Bulk modulus, minimum direct gap and shear modulus of crystals that contain lithium

Using the unnamed code at the PBE level, the bulk modulus, minimum direct gap and shear modulus were computed for 7 crystals that contain lithium, and the table below reports them. While the other values are calculated, the mean atomic mass is simply obtained from the chemical formula.

```
crystal            bulk modulus (GPa)  minimum direct gap (eV)  mean atomic mass (u)  shear modulus (GPa)
LiBiO3 (R-3c)                     106                      0.7                 52.78                   62
Li2SiO3 (Cmc2_1)                   74                      5.5                 14.99                   51
Li4CuAgSb2 (R3m)                   49                      0.4                 55.34                   26
Na4LiF5 (I4/mmm)                   47                      6.1                 19.39                   31
LiReO4 (Fd-3m)                     34                      4.2                 42.86                   10
Li3AgBrCl3 (I4mm)                  26                      3.2                 39.37                   10
LiAgCl2 (Pmn2_1)                   24                      2.4                 46.43                    6
```

Of the crystals in the table, Na4LiF5 has the largest minimum direct gap, at 6.1 eV, and Li4CuAgSb2 the smallest minimum direct gap, at 0.4 eV. The two properties tend to move in opposite directions: where the minimum direct gap is larger, the mean atomic mass is usually lower. The comparison between Na4LiF5 and Li2SiO3 departs from this pattern, since Na4LiF5 has the larger minimum direct gap, 6.1 eV against 5.5 eV, while its mean atomic mass is higher, 19.39 u against 14.99 u.